Values of gap between filled and empty levels and maximum atomic spin moment for 10 point defects in crystals that contain oxygen. They were calculated in VASP 6.6.1 with mBEEF. Before these calculations, all structures had been relaxed with HSE06.

| crystal | crystal structure | defect | gap between filled and empty levels (eV) | max. spin moment of an atom (μB) |
|---|---|---|---|---|
| Si2N2O | Cmc2_1 | Cd-doped, cell of 40 atoms | 0.290 | 0.5 |
| Nb2O5 | C2/c | Zr-doped, cell of 28 atoms | 0.850 | 0.6 |
| Na3InP2O8 | C2/m | Sn-doped, cell of 56 atoms | 1.000 | 0.7 |
| LiNbO3 | R3c | La-doped, cell of 40 atoms | 1.085 | 0.5 |
| Al2O3 | R-3c | Ru-doped, cell of 70 atoms | 1.051 | 0.8 |
| MgVO3 | Cmcm | S-doped, cell of 40 atoms | 1.249 | 1.2 |
| BiFeO3 | R3c | Rh-doped, cell of 40 atoms | 1.527 | 4.0 |
| MgO | rock salt | Pd-doped, cell of 54 atoms | 1.758 | 1.3 |
| LuVO4 | I4_1/amd | 12.5% P | 0.819 | 0.4 |
| GeO2 | P3_121 | Fe-doped, cell of 27 atoms | 1.142 | 3.2 |

The gap between filled and empty levels of Pd-doped MgO is 1.758 eV, the largest here. The gap between filled and empty levels of Cd-doped Si2N2O is 0.290 eV, the smallest here. The maximum atomic spin moment follows the gap between filled and empty levels in most cases. A larger gap between filled and empty levels tends to mean a larger maximum atomic spin moment. An example that breaks the trend is La-doped LiNbO3, whose gap between filled and empty levels of 1.085 eV is larger than the 1.000 eV of Sn-doped Na3InP2O8, but whose maximum atomic spin moment of 0.5 μB is smaller than the 0.7 μB of Sn-doped Na3InP2O8.